The following table holds calculated values. It gives the band gaps for 7 crystals that contain aluminium. The calculations used HSE06 in VASP. The structures used here were not relaxed with the same method. Their relaxation had been done with PBE. The mean atomic mass is fixed by the composition. It was not calculated. Whether each of these crystals can be made is not shown by these calculations. Some have so far existed only on paper.

```
crystal     structure  band gap (eV)  mean atomic mass (u)
Sc3AlGa2N6       P3m1           3.72                 32.11
CdAl2O4          Pnma           4.00                 32.91
Al4AsP3         P-43m           2.00                 34.47
AlInS3            R3c           2.40                 47.60
Al3InAs2P2         Pm           1.80                 50.94
AlIn4As2P3        R3m           1.02                 72.90
AlSb        rock salt           0.00                 74.37
```

The largest band gap belongs to CdAl2O4. The smallest band gap belongs to AlSb. Crystals with a higher mean atomic mass mostly have a smaller band gap. Compare CdAl2O4 with Sc3AlGa2N6. The mean atomic mass is higher for CdAl2O4 (32.91 u against 32.11 u). The band gap is larger for CdAl2O4 (4.00 eV against 3.72 eV). This runs against the tendency.